**Summary of change in volume per atom and distance to the site's neighbours for point defects in crystals that contain germanium**

The table lists the change in volume per atom and distance to the site's neighbours of 9 point defects in crystals that contain germanium, calculated with GFN1-xTB in tblite.

```json
[
  {"crystal": "GeSn", "crystal structure": "I-4m2", "defect": "25% As, +1.5% biaxial strain in the (001) plane", "change in volume (%)": 0.50, "mean distance to neighbours (Å)": 2.669},
  {"crystal": "Ge", "crystal structure": "diamond", "defect": "1.85% P", "change in volume (%)": 0.02, "mean distance to neighbours (Å)": 2.535},
  {"crystal": "SiGe2Sn", "crystal structure": "Pmn2_1", "defect": "Ga-doped, cell of 32 atoms", "change in volume (%)": -0.48, "mean distance to neighbours (Å)": 2.522},
  {"crystal": "Si3Ge4Sn", "crystal structure": "Amm2", "defect": "Ga-doped, −2% biaxial strain in the (001) plane, cell of 32 atoms", "change in volume (%)": 0.10, "mean distance to neighbours (Å)": 2.504},
  {"crystal": "SiGe3", "crystal structure": "R3m", "defect": "Al-doped, cell of 64 atoms", "change in volume (%)": 0.18, "mean distance to neighbours (Å)": 2.501},
  {"crystal": "Ge2Sn", "crystal structure": "P-3m1", "defect": "Al-doped, cell of 24 atoms", "change in volume (%)": -7.99, "mean distance to neighbours (Å)": 2.496},
  {"crystal": "SiGe", "crystal structure": "Imm2", "defect": "P-doped, −1.2% biaxial strain in the (110) plane, cell of 32 atoms", "change in volume (%)": -0.37, "mean distance to neighbours (Å)": 2.383},
  {"crystal": "Si3Ge2C", "crystal structure": "Imm2", "defect": "16.7% Ga, +1.6% biaxial strain in the (001) plane", "change in volume (%)": 2.90, "mean distance to neighbours (Å)": 2.357},
  {"crystal": "Si2Ge", "crystal structure": "P-3m1", "defect": "Co-doped, −1.2% biaxial strain in the (0001) plane, cell of 54 atoms", "change in volume (%)": -0.36, "mean distance to neighbours (Å)": 2.249}
]
```

Of the crystals listed, Si3Ge2C with 16.7% Ga has the largest change in volume per atom, at 2.90 %, and Al-doped Ge2Sn the smallest, at −7.99 %. No consistent tendency linking the change in volume per atom to the distance to the site's neighbours is observed in the table. Averaged over the 6 crystals that contain silicon, the change in volume per atom is 0.33 %. For the remaining crystals the average is −2.49 %.